## The Poisson's ratio, mean nearest-neighbour distance, shear modulus and transverse speed of sound of crystals that contain tantalum

What follows is a table of 9 crystals that contain tantalum. The Poisson's ratio, mean nearest-neighbour distance, shear modulus and transverse speed of sound given for each were calculated in the unnamed code with PBEsol.

```
crystal                    Poisson's ratio  mean nearest-neighbour distance (Å)  shear modulus (GPa)  transverse speed of sound (km/s)
TaPt (P4/mmm)                         0.29                                 2.79                130.8                              2.58
Ti3TaSi2Ge2 (Pmmm)                    0.33                                 2.59                 56.4                              2.80
TaNi (P4/nmm)                         0.33                                 2.56                 87.0                              2.48
TaSi2 (Fddd)                          0.23                                 2.54                121.0                              3.64
TiTaSi4 (P2/c)                        0.20                                 2.53                129.0                              4.38
Ta5NbN6 (P-62m)                       0.24                                 2.19                225.2                              3.96
KTaO3 (cubic perovskite)              0.24                                 2.16                128.8                              4.28
NaTaO3 (cubic perovskite)             0.26                                 2.14                116.5                              4.14
TaSi3C4 (P3m1)                        0.27                                 1.92                117.9                              4.51
```

- A higher transverse speed of sound mostly goes together with a smaller mean nearest-neighbour distance in this table, although some crystals depart from this.
- Compare TiTaSi4 with NaTaO3. The transverse speed of sound is 4.38 km/s for TiTaSi4 and 4.14 km/s for NaTaO3, so that of TiTaSi4 is higher. Even so, the mean nearest-neighbour distance of TiTaSi4, 2.53 Å, is larger than that of NaTaO3, 2.14 Å.
- Of all the crystals in the table, TaPt has the largest mean nearest-neighbour distance, 2.79 Å, and TaSi3C4 the smallest, 1.92 Å.